### Crystals of space group I4/mmm that contain oxygen: formation energy and lattice parameter a

Each row gives one of 7 crystals of space group I4/mmm that contain oxygen, with the formation energy and lattice parameter a calculated with PBE+D3(BJ) in the unnamed plane-wave code.

| crystal | formation energy (eV/atom) | a (Å) |
|---|---|---|
| Sr2CaFe2Sb2O8 | -1.851 | 3.6705 |
| Sr2ZnFe2Sb2O8 | -1.556 | 3.6612 |
| Ca2CuBr2O2 | -2.052 | 3.8562 |
| Sr2CaZn2Sb2O8 | -1.803 | 3.8051 |
| Sr2CaCu2Sb2O8 | -1.685 | 3.7096 |
| Sr2CdFe2Sb2O8 | -1.539 | 3.6674 |
| Sr2CaCu2As2O8 | -1.565 | 3.7137 |

A larger lattice parameter a mostly goes with a lower formation energy. One exception is Sr2CaCu2As2O8. It has a larger lattice parameter a than Sr2CaFe2Sb2O8, 3.7137 Å against 3.6705 Å, but a higher formation energy, -1.565 eV/atom against -1.851 eV/atom. The lattice parameter a ranges from 3.6612 Å for Sr2ZnFe2Sb2O8 to 3.8562 Å for Ca2CuBr2O2.